**Table of work function and density of states near the Fermi level for sheets that contain selenium**

The table below lists the work function and density of states near the Fermi level of 10 sheets that contain selenium, calculated with rev-vdW-DF2 in CP2K. Before these calculations, the structures were relaxed with PBE+D3(BJ).

```
crystal,form,work function (eV),DOS within 0.2 eV of the Fermi level (states/eV per atom)
WMo3Te7Se,2 layers,4.4,0.304
NbTeSe,2 layers,4.4,0.976
TaSeS,5 layers,5.1,0.476
ReMoSe4,single layer,4.4,0.424
TaSe2,2 layers,5.6,0.786
NbWSe4,2 layers,5.5,0.542
ZrHfTaSe6,single layer,5.1,0.400
ZrHf2TaSe8,2 layers,5.2,0.295
HfTeSe,2 layers,5.0,0.185
Ta2NiSe5,2 layers,5.1,0.207
```

For the 3 crystals in the table that contain tellurium, the mean work function comes to 4.6 eV. The remaining crystals have a mean of 5.1 eV. No clear connection between the density of states near the Fermi level and the work function can be seen among these crystals.